Calculated Fermi velocities of crystals that contain tungsten

We report here the Fermi velocities of 8 crystals that contain tungsten, as calculated at the PBEsol level in VASP. Structural relaxation had been performed separately, using PBE, before the properties were calculated. The mean atomic mass given in the table is derived from the composition alone and is not a result of the calculations.

```
crystal	structure	mean atomic mass (u)	mean Fermi velocity (×10⁵ m/s)
W3Mo	R-3m	162	7.56
NbW2Mo	Imm2	139	7.52
WMo3	R-3m	118	7.41
ZrW2Mo	P2/m	139	4.96
CrWN2	P-3m1	66	4.37
HfPdWSi	Pmmm	124	3.31
HfWN2	P-6m2	98	2.62
TiWC	P3m1	81	2.16
```

Crystals with a higher Fermi velocity generally have a higher mean atomic mass as well. CrWN2 and HfWN2 depart from this pattern: with 4.37 ×10⁵ m/s against 2.62 ×10⁵ m/s, CrWN2 has the higher Fermi velocity, yet its mean atomic mass of 66 u is lower than the 98 u found for HfWN2. Crystals that contain molybdenum, of which there are 4, show a mean Fermi velocity of 6.86 ×10⁵ m/s, against 3.12 ×10⁵ m/s for the rest of the table. W3Mo shows the highest Fermi velocity (7.56 ×10⁵ m/s) and TiWC the lowest (2.16 ×10⁵ m/s).